This table gives calculated values of the mean nearest-neighbour distance and density for 16 crystals of four elements. The calculations used PBEsol and were carried out in VASP 6.6.1. Of the quantities listed, the mean atomic mass alone is taken from the formula and not from the calculations.

| crystal | structure | mean nearest-neighbour distance (Å) | density (g/cm³) | mean atomic mass (u) |
|---|---|---|---|---|
| Sc2AlInO6 | P-6m2 | 1.9986 | 4.66 | 32.8 |
| Na2Fe3P2Cl2 | C2/c | 2.4029 | 3.69 | 38.5 |
| Mn4CdP4S | I4/mmm | 2.3105 | 4.83 | 48.8 |
| RuMoCN | P6_3mc | 2.0524 | 9.20 | 55.8 |
| Zr2HfTiN4 | I4/mmm | 2.2312 | 8.65 | 58.1 |
| Ti3Fe6Sn2C | P-3m1 | 2.2953 | 8.32 | 60.7 |
| Zr2HfCN2 | I4mm | 2.2668 | 9.28 | 66.8 |
| AlGa4InAs6 | Cm | 2.4621 | 5.11 | 72.5 |
| ZrTaSi2Ge2 | C2 | 2.6258 | 8.24 | 78.9 |
| BaFe2P2I2 | Immm | 2.3860 | 5.20 | 80.7 |
| Ca3Hf3Ge2C2 | P-4m2 | 2.4363 | 7.16 | 82.5 |
| CoPtSiGe | P4mm | 2.3648 | 10.97 | 88.7 |
| MgAg2SiTe4 | I-42m | 2.6245 | 5.31 | 97.3 |
| Cs2HgGeBr6 | P4/mmm | 2.9466 | 5.07 | 101.8 |
| Cs6ZnSnTe6 | Cm | 3.1127 | 4.38 | 124.8 |
| MgCd2Hg3Te6 | P3m1 | 2.8098 | 6.52 | 134.7 |

Among the crystals in the table, Cs6ZnSnTe6 has the largest mean nearest-neighbour distance, at 3.1127 Å, and Sc2AlInO6 has the smallest mean nearest-neighbour distance, at 1.9986 Å. The mean nearest-neighbour distance and the mean atomic mass vary largely in the same direction: a larger mean nearest-neighbour distance usually coincides with a higher mean atomic mass. A counterexample is provided by Na2Fe3P2Cl2 and Zr2HfCN2. With a mean nearest-neighbour distance of 2.4029 Å, Na2Fe3P2Cl2 exceeds the 2.2668 Å of Zr2HfCN2 in this respect, yet its mean atomic mass is lower: 38.5 u, as opposed to 66.8 u for Zr2HfCN2. A further exception is found for AlGa4InAs6 and CoPtSiGe: AlGa4InAs6 has the larger mean nearest-neighbour distance of the two (2.4621 Å against 2.3648 Å), yet its mean atomic mass of 72.5 u is lower than that of CoPtSiGe (88.7 u). Although the mean nearest-neighbour distance of Na2Fe3P2Cl2 (2.4029 Å) is close to that of BaFe2P2I2 (2.3860 Å), the two crystals differ markedly in mean atomic mass: 38.5 u against 80.7 u.